For this exercise we took 10 films with (11-20) faces and calculated their electron affinity, band gap and ionisation energy with PBE, using VASP 6.6.1. The results are in the table.

```
crystal,crystal structure,film,electron affinity (eV),band gap (eV),ionisation energy (eV)
Al5As2P3(11-20),R3m,5.9 Å,5.087,0.4,5.5
CdSnTe2(11-20),R-3m,4.5 Å,4.080,0.8,4.9
Li2NbSbO6(11-20),R-3,5.2 Å,4.132,2.4,6.6
AlInBAs3(11-20),P3m1,5.9 Å,4.325,0.2,4.6
Al2GaIn2As5(11-20),R3m,8.4 Å,3.934,1.2,5.1
Al5Ga3In2N10(11-20),–,"8 Å, In at the surface",3.920,1.2,5.2
CdHgTeS(11-20),P3m1,8.9 Å,4.463,1.1,5.5
GeSn2C(11-20),R3m,6.0 Å,4.172,0.2,4.3
MgCdTe2(11-20),R3m,7.0 Å,3.645,1.8,5.5
SrIn2As2(11-20),P6_3/mmc,8.6 Å,3.395,0.2,3.6
```

The ionisation energy and the band gap tended to move together. Crystals whose ionisation energy was higher mostly had a band gap that was larger. Not all crystals followed this. Compared with Al2GaIn2As5(11-20), Al5As2P3(11-20) had a higher ionisation energy, 5.5 eV against 5.1 eV, and still a smaller band gap, 0.4 eV against 1.2 eV.